## Table of work function and mean nearest-neighbour distance for films with (0001) faces

Below are the calculated work function and mean nearest-neighbour distance of 13 films with (0001) faces. All values come from AM05 calculations in SIESTA.

```
crystal        crystal structure                     film  work function (eV)  mean nearest-neighbour distance (Å)
AlCu6Sn(0001)                  –   8 Å, Al at the surface                 4.7                                 2.58
InCu6Sn(0001)                  –   8 Å, In at the surface                 4.4                                 2.59
Zr3Al(0001)             P6_3/mmc                    5.0 Å                 3.6                                 2.91
NaBi3(0001)             P6_3/mmc                   11.2 Å                 3.5                                 3.38
LiCu2Hg(0001)                  –   7 Å, Cu at the surface                 3.4                                 2.53
Li2Mn(0001)                    –  15 Å, Mn at the surface                 3.4                                 2.88
Li2Mg(0001)                    –  15 Å, Mg at the surface                 3.3                                 3.05
LiZn2Hg(0001)                  –   7 Å, Zn at the surface                 2.9                                 2.73
LiHg3(0001)                    –   7 Å, Hg at the surface                 2.8                                 2.92
Li(0001)                       –  15 Å, Li at the surface                 2.7                                 3.00
Ti2O3(0001)                 R-3c                    9.3 Å                 2.5                                 1.93
La(0001)                P6_3/mmc                    6.1 Å                 2.3                                 3.53
Mg2PtSn(0001)           P6_3/mmc                   12.6 Å                 2.1                                 2.72
```

In this table, the work function and the mean nearest-neighbour distance show no clear relation. Averaged over the 3 crystals that contain copper, the work function is 4.2 eV, compared with 2.9 eV for the rest.